Calculations with PBEsol+D3 in SIESTA give the volume per atom and longitudinal speed of sound of the 8 crystals of space group P-43m listed in the table below. Unlike the other columns, the mean atomic mass is not calculated but follows from the formula alone.

| crystal | mean atomic mass (u) | volume per atom (Å³) | longitudinal speed of sound (km/s) |
|---|---|---|---|
| Ca4H7F | 15.53 | 12.7 | 6.88 |
| Zn4SO3 | 42.70 | 13.3 | 5.95 |
| Zn4S3O | 46.71 | 17.0 | 5.75 |
| Ga3BAs4 | 64.96 | 20.1 | 5.31 |
| Ga3AlAs4 | 66.98 | 22.7 | 5.13 |
| Ga3InAs4 | 77.96 | 24.0 | 4.71 |
| Zn4TeSe3 | 78.25 | 23.6 | 4.23 |
| Cd4TeSe3 | 101.77 | 29.0 | 3.61 |

The highest longitudinal speed of sound in the table belongs to Ca4H7F (6.88 km/s), the lowest to Cd4TeSe3 (3.61 km/s). If we arrange the crystals by mean atomic mass and then by longitudinal speed of sound, the second sequence is the first read backwards, with no exception.